Calculations with SevenNet at the SevenNet-l3i5+D3(BJ) level have now been completed for 13 point defects in crystals that contain phosphorus, and the table gives their maximum shift of a host atom, defect formation energy and outward shift of the neighbours.

<table>
<tr><th>crystal</th><th>crystal structure</th><th>defect</th><th>max. shift of a host atom (Å)</th><th>defect formation energy (eV)</th><th>mean outward shift of neighbours (Å)</th></tr>
<tr><td>Al4GaP5</td><td>R3m</td><td>P vacancy (site 2 of 5), cell of 29 atoms</td><td>0.3</td><td>3.3</td><td>-0.24</td></tr>
<tr><td>GaAlP2</td><td>P-4m2</td><td>P vacancy, cell of 31 atoms</td><td>0.4</td><td>3.4</td><td>-0.31</td></tr>
<tr><td>NaPdPSe4</td><td>I4/mcm</td><td>P-on-Pd antisite, cell of 28 atoms</td><td>0.1</td><td>1.1</td><td>-0.04</td></tr>
<tr><td>Al3As2P</td><td>Imm2</td><td>Al vacancy (next to 3 As and 1 P), cell of 53 atoms</td><td>0.3</td><td>2.4</td><td>-0.26</td></tr>
<tr><td>In3AsP2</td><td>I-4m2</td><td>In vacancy (next to 4 P), cell of 29 atoms</td><td>0.2</td><td>2.9</td><td>-0.22</td></tr>
<tr><td>AlIn3P4</td><td>P-43m</td><td>Al-on-P antisite, cell of 32 atoms</td><td>0.3</td><td>2.2</td><td>0.12</td></tr>
<tr><td>GaIn5Sb2P4</td><td>C222</td><td>Sb-on-In antisite (site 1 of 3), cell of 24 atoms</td><td>0.2</td><td>1.0</td><td>0.04</td></tr>
<tr><td>InP</td><td>wurtzite</td><td>In-on-P antisite, cell of 36 atoms</td><td>0.2</td><td>1.4</td><td>0.19</td></tr>
<tr><td>Al4CdP4Se</td><td>R3m</td><td>P vacancy (site 2 of 4), cell of 39 atoms</td><td>0.5</td><td>4.2</td><td>-0.28</td></tr>
<tr><td>In3As2P</td><td>P3m1</td><td>In vacancy (next to 1 As and 3 P), cell of 23 atoms</td><td>0.4</td><td>2.5</td><td>-0.25</td></tr>
<tr><td>AlGa2P3</td><td>P3m1</td><td>Al-on-Ga antisite (site 3 of 4), cell of 48 atoms</td><td>0.0</td><td>-0.4</td><td>-0.01</td></tr>
<tr><td>Al3SbAsP</td><td>Cm</td><td>Sb vacancy, cell of 35 atoms</td><td>0.7</td><td>2.7</td><td>-0.35</td></tr>
<tr><td>Ga5InP6</td><td>Cm</td><td>Ga vacancy (site 4 of 5), cell of 23 atoms</td><td>0.5</td><td>3.3</td><td>-0.30</td></tr>
</table>

At 0.19 Å, the outward shift of the neighbours of the In-on-P antisite in InP is the largest in the set, while the Sb vacancy in Al3SbAsP comes lowest with -0.35 Å. Crystals with a larger maximum shift of a host atom mostly have a smaller outward shift of the neighbours, though not in every case. Against this trend, the Al-on-P antisite in AlIn3P4 has a larger maximum shift of a host atom than the P-on-Pd antisite in NaPdPSe4 (0.3 Å and 0.1 Å), but its outward shift of the neighbours of 0.12 Å is larger than the -0.04 Å of the P-on-Pd antisite in NaPdPSe4. All defects considered here are neutral. Their energies refer to atoms exchanged with the pure elements.